Mean nearest-neighbour distance, longitudinal speed of sound, Debye temperature and minimum optical phonon frequency across a set of crystals of space group R-3m that contain nitrogen

For this exercise we calculated the mean nearest-neighbour distance, longitudinal speed of sound, Debye temperature and minimum optical phonon frequency of 10 crystals of space group R-3m that contain nitrogen with PBE, using the unnamed plane-wave code, and collected the results in the table.

```
crystal   mean nearest-neighbour distance (Å)  longitudinal speed of sound (km/s)  elastic Debye temperature (K)  min. optical phonon at Γ (cm⁻¹)
Ti2Nb3N5                                 2.16                                8.31                          695.8                              113
Zr3Ge3N8                                 2.00                                7.39                          591.7                              -77
ZrMoN2                                   2.23                                7.37                          569.6                              103
TiTaN2                                   2.16                                7.01                          601.8                              122
Zr3Hf2N5                                 2.28                                6.87                          573.1                               91
ZrGeN2                                   2.30                                6.77                          551.3                             -162
RuMoN2                                   2.15                                6.72                          446.0                             -189
Y3In2N5                                  2.41                                6.30                          480.1                               65
HfGeN2                                   2.29                                5.67                          463.2                             -160
In2CN                                    2.38                                5.46                          420.6                              108
```

- Crystals with a higher Debye temperature mostly have a higher longitudinal speed of sound as well, although this is a tendency rather than a strict rule.
- Compare TiTaN2 with Zr3Ge3N8. Although TiTaN2 has the higher Debye temperature of the two (601.8 K against 591.7 K), its longitudinal speed of sound of 7.01 km/s is lower than the 7.39 km/s of Zr3Ge3N8.
- The longitudinal speed of sound ranges from 5.46 km/s for In2CN to 8.31 km/s for Ti2Nb3N5.

A frequency printed with a minus sign in this table is not a real negative frequency. It marks an imaginary one, and that is the sign that the structure is unstable in this form.